### Calculated shear modulus and band gap of crystals of 5 elements

The table collects calculated shear modulus and band gap for 9 crystals of 5 elements. The method was r2SCAN, and the program VASP 6.6.1. Note the difference in kind: the mean atomic mass comes from the formula, not from the calculations.

| crystal | structure | mean atomic mass (u) | shear modulus (GPa) | band gap (eV) |
|---|---|---|---|---|
| GaAgHg2Se2S2 | Fmm2 | 100.10 | 15.6 | 0.300 |
| AlCdCuHgSe4 | I-4 | 89.93 | 21.2 | 0.437 |
| AlGa2BP2N2 | Pm | 33.40 | 90.1 | 0.308 |
| CsKY2Cd2N4 | I-42m | 63.07 | 16.4 | 0.465 |
| Be2SiGeAs3P | P1 | 46.81 | 63.7 | 0.896 |
| ZrSiGeSnO8 | I-4m2 | 36.55 | 93.5 | 3.631 |
| AlIn2Si3C3N3 | P31m | 34.91 | 121.3 | 2.658 |
| CaMgInAgSe4 | I-4 | 75.37 | 9.7 | 1.720 |
| Be2SiGeAsP3 | P1 | 35.82 | 70.2 | 1.001 |

Looking down the column for shear modulus, we find the highest value for AlIn2Si3C3N3 (121.3 GPa) and the lowest for CaMgInAgSe4 (9.7 GPa). Crystals with a higher shear modulus mostly have a lower mean atomic mass. The tendency has exceptions. One is GaAgHg2Se2S2, which has a higher shear modulus than CaMgInAgSe4 (15.6 GPa against 9.7 GPa) but a mean atomic mass of 100.10 u, higher than the 75.37 u of CaMgInAgSe4. If we separate the 3 crystals that contain selenium from the rest, we find a mean shear modulus of 15.5 GPa for them and of 75.9 GPa for the others.

Whether all of these crystals can be made is not something calculations of this sort can settle. Some of them exist only on paper.